The table lists maximum atomic spin moment and change in volume per atom for 15 point defects in crystals that contain oxygen. All values were calculated at the PBE+D3(BJ) level with VASP.

| crystal | crystal structure | defect | max. spin moment of an atom (μB) | change in volume (%) |
|---|---|---|---|---|
| Hg2SiO4 | Fddd | Ga-doped, cell of 28 atoms | 0.1 | -0.434 |
| SnP2O6 | R3 | 25% Si | 0.1 | -1.270 |
| SiO2 | I4/mcm | Sb-doped, cell of 24 atoms | 0.3 | 3.441 |
| WMoO4 | P-6m2 | 6.25% F, −1% biaxial strain in the (0001) plane | 0.3 | 0.468 |
| HfO2 | CdI2 type | As-doped, cell of 27 atoms | 0.3 | 8.355 |
| AlInO3 | R3m | 4.76% N | 0.3 | 0.426 |
| H2O | I4_1/amd | 6.25% N | 0.3 | -0.712 |
| SbOF | Pnma | Se-doped, cell of 24 atoms | 0.4 | 6.063 |
| CrO3 | Ama2 | 25% V | 0.5 | -1.491 |
| MgAl2SiO6 | P-3m1 | Au-doped, cell of 40 atoms | 0.5 | 1.949 |
| ZrO2 | CdI2 type | 8.33% N | 0.5 | 0.044 |
| Sb2O5 | Cmcm | N-doped, cell of 42 atoms | 0.5 | 0.422 |
| HgO | P3_221 | N-doped, −0.75% biaxial strain in the (0001) plane, cell of 24 atoms | 0.5 | -0.092 |
| NiO2 | P-3m1 | Co-doped, −0.5% biaxial strain in the (0001) plane, cell of 27 atoms | 0.7 | -0.485 |
| MgZnO2 | Pmma | Mn-doped, cell of 32 atoms | 4.3 | 0.611 |

Change in volume per atom ranges from -1.491 % for CrO3 with 25% V to 8.355 % for As-doped HfO2. The values of maximum atomic spin moment give no clear indication of change in volume per atom here.